This page collects the mean nearest-neighbour distance, Poisson's ratio and Debye temperature of 12 crystals of space group P4mm, as calculated with SevenNet-0 in SevenNet 0.13.0.

```
crystal     mean nearest-neighbour distance (Å)  Poisson's ratio  elastic Debye temperature (K)
ZnAl3FeNi3                               2.4742             0.37                            405
ZnCrGaFe                                 2.5274             0.34                            338
TaCuW2                                   2.6813             0.44                            184
NiAgRu2                                  2.5866             0.40                            271
Sr2SnPbO6                                2.2074             0.28                            382
CoCuPtRu                                 2.5530             0.39                            284
AlGaCoRu                                 2.5103             0.36                            382
Ba2ZrTiO6                                2.2012             0.25                            498
HfTi2MoN4                                2.1052             0.36                            482
Co3Ni3Cu2                                2.4782             0.35                            368
ScTaMnCo                                 2.6332             0.42                            239
MoTeO6                                   1.8671             0.25                            596
```

On the whole, crystals with a larger mean nearest-neighbour distance also have a higher Poisson's ratio, though the trend is not strict. This does not hold for ZnCrGaFe and ZnAl3FeNi3. The mean nearest-neighbour distance of ZnCrGaFe is larger (2.5274 Å against 2.4742 Å), but its Poisson's ratio of 0.34 is lower than the 0.37 of ZnAl3FeNi3.